Results for crystals with the wurtzite structure: band gap, density, lattice parameter c and formation energy

For 6 crystals with the wurtzite structure, the band gap, density, lattice parameter c and formation energy were calculated with AM05, using VASP 6.6.1, and are collected in the table.

```
crystal  band gap (eV)  density (g/cm³)  c (Å)  formation energy (eV/atom)
GeSn              0.00              5.5  7.109                        0.04
SiGe              0.41              3.9  6.436                        0.03
HgTe              0.00              7.8  7.584                       -0.18
SiC               2.13              3.2  5.045                       -0.26
PtSi              0.00              9.8  6.929                       -0.35
ZnTe              1.28              5.7  7.070                       -0.41
```

The lattice parameter c ranges from 5.045 Å for SiC to 7.584 Å for HgTe. In general, the band gap is smaller where the lattice parameter c is larger. An exception is seen for ZnTe and SiGe: ZnTe has the larger lattice parameter c of the two (7.070 Å against 6.436 Å), yet its band gap is larger (1.28 eV against 0.41 eV). The crystals GeSn and ZnTe have nearly the same lattice parameter c (7.109 Å and 7.070 Å) but clearly different values of band gap (0.00 eV and 1.28 eV). The mean lattice parameter c is 6.137 Å for the 3 crystals that contain silicon and 7.254 Å for all others.